### Density of states near the Fermi level, surface energy and mean nearest-neighbour distance across films with (001) faces

For 13 films with (001) faces, the density of states near the Fermi level, surface energy and mean nearest-neighbour distance were computed at the LDA level with VASP. The table gives the results.

\begin{tabular}{lrrrrr}
\hline
crystal & crystal structure & film & DOS within 0.2 eV of the Fermi level (states/eV per atom) & surface energy (J/m²) & mean nearest-neighbour distance (Å) \\
\hline
HfC(001) & rock salt & 9.2 Å & 0.161 & 2.14 & 2.24 \\
Be3Cu(001) & C2/m & 12.8 Å & 0.179 & 2.45 & 2.17 \\
CuS(001) & Cmcm & 13.2 Å & 0.203 & 0.85 & 2.17 \\
MgAg2(001) & Immm & 13.3 Å & 0.291 & 1.42 & 2.79 \\
Cu(001) & fcc & 7.1 Å & 0.352 & 1.98 & 2.46 \\
NiSi(001) & Pnma & 10.9 Å & 0.363 & 2.21 & 2.24 \\
SeS(001) & P4/mmm & 13.7 Å & 0.420 & 0.25 & 2.58 \\
Ti2NbN3(001) & I4/mmm & 19.2 Å & 0.433 & 1.79 & 2.07 \\
Cu3PdAs2(001) & P-4m2 & 5.9 Å & 0.700 & 1.00 & 2.58 \\
PtMo(001) & Pmma & 9.8 Å & 0.872 & 2.65 & 2.68 \\
Co2C(001) & Pnnm & 7.1 Å & 1.458 & 3.44 & 1.83 \\
Ru(001) & fcc & 5.6 Å & 1.658 & 3.71 & 2.60 \\
Ni3CuPt2(001) & P2/m & 6.2 Å & 2.181 & 2.04 & 2.49 \\
\hline
\end{tabular}

We find no clear link between the density of states near the Fermi level and the mean nearest-neighbour distance for this set of crystals. The mean nearest-neighbour distance is largest for MgAg2(001) at 2.79 Å and smallest for Co2C(001) at 1.83 Å.